**Maximum shift of a host atom, maximum atomic spin moment, defect formation energy and outward shift of the neighbours of point defects in crystals that contain tin, as calculated**

For 11 point defects in crystals that contain tin we calculated the maximum shift of a host atom, maximum atomic spin moment, defect formation energy and outward shift of the neighbours with PBEsol in the unnamed code, and the table collects the results.

| crystal | crystal structure | defect | max. shift of a host atom (Å) | max. spin moment of an atom (μB) | defect formation energy (eV) | mean outward shift of neighbours (Å) |
|---|---|---|---|---|---|---|
| Ge15Sn | P3m1 | Ge vacancy (site 3 of 15), cell of 47 atoms | 0.62 | 0.005 | 2.2 | -0.45 |
| SiGe4SnN8 | R3m | Ge vacancy (4-fold site), cell of 27 atoms | 0.22 | 0.605 | 8.3 | 0.12 |
| Al4SnO8 | C2/m | Al vacancy (4-fold site), cell of 25 atoms | 0.27 | 0.515 | 12.4 | 0.19 |
| Fe3Sn | Fm-3m | Fe-on-Sn antisite, cell of 32 atoms | 0.15 | 2.625 | -0.2 | -0.15 |
| GeSnO4 | P2/c | Ge vacancy, cell of 23 atoms | 0.23 | 0.606 | 11.9 | 0.13 |
| SnO2 | Pbcn | Sn vacancy, cell of 47 atoms | 0.24 | 0.521 | 7.3 | 0.04 |
| FeCu2SnSe4 | I-42m | Sn vacancy, cell of 31 atoms | 0.12 | 2.955 | 1.8 | -0.09 |
| Co3Sn2S2 | R-3m | S vacancy, cell of 27 atoms | 0.14 | 0.647 | 2.6 | -0.03 |
| CoRu2Sn | Heusler | Sn-on-Co antisite, cell of 32 atoms | 0.05 | 1.860 | -0.8 | 0.03 |
| CdSiSnO5 | C2/c | Si vacancy, cell of 47 atoms | 0.74 | 0.389 | 12.4 | -0.09 |
| Hf2SiSnO8 | I-4m2 | Hf vacancy (4-fold site), cell of 23 atoms | 0.26 | 0.461 | 17.3 | -0.01 |

If you scan the maximum atomic spin moment column, the top value belongs to the Sn vacancy in FeCu2SnSe4 with 2.955 μB and the bottom value to the Ge vacancy in Ge15Sn with 0.005 μB. In general, a larger maximum atomic spin moment comes with a smaller maximum shift of a host atom in this table, with some exceptions.

The Al vacancy in Al4SnO8 and the Hf vacancy in Hf2SiSnO8 go against the trend. The Al vacancy in Al4SnO8 has the larger maximum atomic spin moment of the two (0.515 μB versus 0.461 μB), but its maximum shift of a host atom of 0.27 Å is larger than the 0.26 Å we get for the Hf vacancy in Hf2SiSnO8. The 5 crystals that contain oxygen have a mean maximum atomic spin moment of 0.498 μB. For the rest, the mean is 1.450 μB. All defects here are neutral. Their energies assume that atoms are exchanged with the pure elements.